### Crystals of space group P6_3mc that contain carbon compared by band gaps

The table collects calculated band gaps for 8 crystals of space group P6_3mc that contain carbon. The method was optB88-vdW, and the program VASP. The geometries were not relaxed with the method used here but beforehand with PBE. The mean atomic mass needs no calculation of this kind, since it follows from the formula alone.

```
crystal  mean atomic mass (u)  band gap (eV)
Ge3C                       57            0.0
TaSiC2                     58            0.0
NbSiC2                     36            0.0
ZrTaAlC                    78            0.0
ZrSiC2                     36            0.9
HfSiC2                     58            1.1
TiSiC2                     25            1.2
SiC                        20            2.4
```

By and large, the mean atomic mass falls as the band gap rises in this table, so that a larger band gap usually means a lower mean atomic mass. Not every pair fits, however. For HfSiC2 and NbSiC2 the band gap is 1.1 eV and 0.0 eV, and the mean atomic mass is 58 u and 36 u, so the larger band gap here goes with the higher mean atomic mass.